## Calculated electron affinity, minimum direct gap and ionisation energy of films that contain chlorine

Here are the calculated electron affinity, minimum direct gap and ionisation energy of 6 films that contain chlorine. Method: r2SCAN+D3(BJ), run in VASP 6.6.1. The relaxed structures come from r2SCAN.

```
crystal        crystal structure    film  electron affinity (eV)  minimum direct gap (eV)  ionisation energy (eV)
CuCl(110)            zinc blende   5.6 Å                    3.72                      2.0                     5.5
CaCl2(010)                  Pnnm   9.7 Å                    2.19                      6.0                     8.1
CsTlICl(110)                P4mm  10.3 Å                    1.89                      3.3                     5.2
Na3BrCl2(110)             I4/mmm   5.7 Å                    1.35                      5.7                     7.0
Li2HCl(11-20)               R-3m   5.0 Å                    1.34                      4.0                     5.3
KClO3(010)                P2_1/m  11.2 Å                    1.27                      5.8                     7.0
```

In most cases, the crystal with the larger minimum direct gap also has the higher ionisation energy. CsTlICl(110) and CuCl(110) break the trend. With 3.3 eV, the minimum direct gap of CsTlICl(110) is larger than the 2.0 eV of CuCl(110). The ionisation energy of CsTlICl(110) is lower, though: 5.2 eV against 5.5 eV. The largest minimum direct gap is found for CaCl2(010) (6.0 eV), the smallest minimum direct gap for CuCl(110) (2.0 eV).